# Crystals that contain sulfur with their computed band gap and effective hole mass

For 8 crystals that contain sulfur, the table gives the band gap and effective hole mass. These are calculated values, obtained with PBEsol in FLEUR. Structures were relaxed with r2SCAN first, and the properties were then calculated on those fixed structures with a different method. The mean atomic mass is not a calculated result. It follows directly from the chemical formula.

| crystal | structure | band gap (eV) | hole mass (mₑ) | mean atomic mass (u) |
|---|---|---|---|---|
| InTlTeS4 | I-4 | 1.0 | 1.950 | 82 |
| Hg3PbS4 | P-43m | 0.6 | 1.437 | 117 |
| ScCuSeS | Pmm2 | 1.1 | 1.080 | 55 |
| CaMgS2 | P4/mmm | 2.1 | 0.443 | 32 |
| ScAgS2 | P3m1 | 1.4 | 0.436 | 54 |
| SrMgS2 | P4/mmm | 1.5 | 0.427 | 44 |
| MgCdSeS | Pmm2 | 1.5 | 0.391 | 62 |
| Zn3SeS2 | I-4m2 | 1.6 | 0.316 | 57 |

At 1.950 mₑ, InTlTeS4 tops the table in effective hole mass, while Zn3SeS2 sits at the bottom with 0.316 mₑ. Looking down the table, you will see that a smaller effective hole mass mostly comes with a larger band gap, although not in every case.

A case that breaks the pattern is CaMgS2. Its band gap of 2.1 eV is larger than the 1.5 eV of MgCdSeS, and yet its effective hole mass, at 0.443 mₑ, is larger than the 0.391 mₑ of MgCdSeS. If you separate out the 3 crystals that contain magnesium, their mean effective hole mass comes to 0.420 mₑ. The remaining crystals have a mean of 1.044 mₑ.

As a rule, measured band gaps are larger than those obtained with PBEsol. Keep in mind that such calculations say nothing about whether each of these crystals can actually be made. Some are known only from calculations.